## Films with (10-10) faces: surface energy and mean nearest-neighbour distance

In the following table, 14 films with (10-10) faces are compared by their surface energy and mean nearest-neighbour distance. These values come from calculations with SevenNet-l3i5 in SevenNet 0.13.0.

| crystal | crystal structure | film | surface energy (J/m²) | mean nearest-neighbour distance (Å) |
|---|---|---|---|---|
| ScNbC2(10-10) | R-3m | 3.7 Å | 2.4 | 2.15 |
| CdTe(10-10) | P3_221 | 5.3 Å | 0.2 | 2.86 |
| Ti(10-10) | P6/mmm | 18.5 Å | 1.6 | 2.66 |
| ScAl2InO6(10-10) | P-3m1 | 11.2 Å | 1.0 | 1.91 |
| FeGe(10-10) | P6/mmm | 11.3 Å | 1.0 | 2.43 |
| TiTaB2(10-10) | R-3m | 5.6 Å | 2.0 | 2.08 |
| HgTe(10-10) | P3_121 | 10.9 Å | 0.1 | 2.75 |
| Li5Bi(10-10) | R32 | 9.1 Å | 0.4 | 2.81 |
| NbSiC2(10-10) | P6_3mc | 13.8 Å | 1.4 | 1.93 |
| KAgBr2(10-10) | P-3m1 | 3.7 Å | 0.1 | 2.94 |
| LiC6(10-10) | P6/mmm | 11.2 Å | 2.8 | 1.52 |
| NiRu(10-10) | R-3m | 5.3 Å | 2.3 | 2.48 |
| MgTe(10-10) | NiAs type | 18.1 Å | 0.3 | 2.96 |
| Sr(10-10) | hcp | 7.2 Å | 0.1 | 4.22 |

Taking only the 3 crystals that contain carbon, the mean surface energy comes out as 2.2 J/m², compared with 0.8 J/m² for the remaining ones. The mean nearest-neighbour distance and the surface energy tend to move in opposite directions, so a larger mean nearest-neighbour distance usually comes with a lower surface energy. NiRu(10-10) departs from this tendency: its mean nearest-neighbour distance is larger than that of ScAl2InO6(10-10) (2.48 Å against 1.91 Å), yet its surface energy is higher (2.3 J/m² against 1.0 J/m²).